# Calculated distance to the site's neighbours and change in volume per atom of point defects in crystals that contain zirconium

Here are 20 point defects in crystals that contain zirconium with their distance to the site's neighbours and change in volume per atom, all calculated with MACE-MPA-0 in MACE 0.3.16.

| crystal | crystal structure | defect | mean distance to neighbours (Å) | change in volume (%) |
|---|---|---|---|---|
| ZrTiPb2O6 | Pmm2 | Ta-doped, cell of 40 atoms | 1.9820 | -3.39 |
| ZrHfO4 | P-4m2 | Sc-doped, cell of 24 atoms | 2.1230 | 0.78 |
| ZrHf2CN2 | I4/mmm | Ti-doped, cell of 30 atoms | 2.2327 | -1.39 |
| ZrHf3N4 | Pmmm | 25% C | 2.2736 | 1.12 |
| Zr3HfN4 | Pm-3m | C-doped, cell of 32 atoms | 2.2776 | 0.30 |
| ZrHf4N5 | R-3m | H-doped, cell of 30 atoms | 2.3000 | 0.03 |
| ZrO2 | Pca2_1 | Y-doped, cell of 24 atoms | 2.3232 | 3.00 |
| Zr8CN7 | C2/m | 14.3% B | 2.3462 | 2.02 |
| ZrTiS4 | Pmmn | V-doped, cell of 24 atoms | 2.4393 | -0.02 |
| ZrN | rock salt | P-doped, cell of 32 atoms | 2.4456 | 2.33 |
| Zr4O | Pm-3m | S-doped, cell of 35 atoms | 2.4708 | 2.92 |
| ZrB2 | P6/mmm | Ta-doped, cell of 24 atoms | 2.5248 | -1.53 |
| ZrNiSn | I-4m2 | Al-doped, −1% biaxial strain in the (001) plane, cell of 24 atoms | 2.5954 | -0.54 |
| Zr2Pt2SiGe | R3m | Au-doped, cell of 24 atoms | 2.7002 | 0.62 |
| Zr3Ti4PdSi8 | Pm | 12.5% Sc | 2.7207 | 1.17 |
| ZrRu | CsCl type | W-doped, cell of 32 atoms | 2.7848 | -1.07 |
| ZrTiSi2Ge2 | P2 | 25% Hf | 2.8296 | 1.41 |
| Ba3ZrSn2O9 | P4/mmm | La-doped, cell of 30 atoms | 2.9043 | -0.79 |
| BaZrO3 | P6_3/mmc | Cl-doped, cell of 30 atoms | 2.9214 | 2.88 |
| ZrAl | WC type | W-doped, cell of 36 atoms | 2.9515 | -1.44 |

Between the change in volume per atom and the distance to the site's neighbours, this table shows no clear relation. The change in volume per atom is largest for Y-doped ZrO2, at 3.00 %, and smallest for Ta-doped ZrTiPb2O6, at -3.39 %.